### Crystals that contain sulfur: band gaps

Below are 17 crystals that contain sulfur with their band gaps. We computed them with PBEsol, using SIESTA 5.4.2. All crystal structures had been relaxed with HSE06 before these calculations. The column with mean atomic mass needs no calculation. The formula fixes it.

| crystal | structure | band gap (eV) | mean atomic mass (u) |
|---|---|---|---|
| CuBS2 | I-42d | 1.696 | 34.62 |
| AgSbSeS | R3m | 0.000 | 85.17 |
| BaS | NiAs type | 1.983 | 84.70 |
| ZnCu2GeS4 | Ama2 | 0.591 | 49.17 |
| ZnCu2GeS4 | I-42m | 0.688 | 49.17 |
| CuBSeS | I2_12_12_1 | 1.658 | 46.35 |
| RhSbS | P2_13 | 0.955 | 85.58 |
| Zr2HfTiS2O6 | C2 | 1.279 | 47.41 |
| Ba4SO3 | Cmce | 2.012 | 78.67 |
| InAgSeS | R3m | 0.000 | 83.43 |
| Zr2HfTiS4O4 | C2 | 0.564 | 50.09 |
| Ba2SO | Pnnm | 2.127 | 80.68 |
| Zn4CdSe3S2 | R3m | 1.310 | 67.50 |
| Zr2Hf2SeS7 | Cm | 0.295 | 70.23 |
| Cu2SiS3 | Cmc2_1 | 1.437 | 41.89 |
| CdAg2SnS4 | Pmn2_1 | 0.421 | 71.89 |
| AlGaTeS2 | Pmm2 | 2.199 | 57.69 |

BaS and InAgSeS match closely in mean atomic mass, at 84.70 u and 83.43 u. In band gap they differ clearly, at 1.983 eV and 0.000 eV. There is no clear trend between mean atomic mass and band gap among these crystals.